Data for sheets that contain phosphorus: energy above the bulk and band gap

In the table below, 6 sheets that contain phosphorus are listed together with their energy above the bulk and band gap, which were calculated with r2SCAN+rVV10 using the unnamed plane-wave code.

\begin{tabular}{lrrr}
\hline
crystal & form & energy above the bulk (J/m²) & band gap (eV) \\
\hline
VCrP2Se8 & 2 layers & 0.29 & 0.332 \\
AgBiP2Se6 & 3 layers & 0.28 & 1.720 \\
WPI & 3 layers & 1.07 & 0.000 \\
MnPS3 & 2 layers & 0.27 & 0.802 \\
AgBP2S6 & 3 layers & 0.25 & 1.388 \\
BP & 2 layers & 0.33 & 0.634 \\
\hline
\end{tabular}

The energy above the bulk ranges from 0.25 J/m² for AgBP2S6 to 1.07 J/m² for WPI. A higher energy above the bulk tends to go with a smaller band gap in this table. An exception is found in AgBiP2Se6 and MnPS3: AgBiP2Se6 has the higher energy above the bulk of the two (0.28 J/m² against 0.27 J/m²), yet its band gap is larger than that of MnPS3 (1.720 eV against 0.802 eV).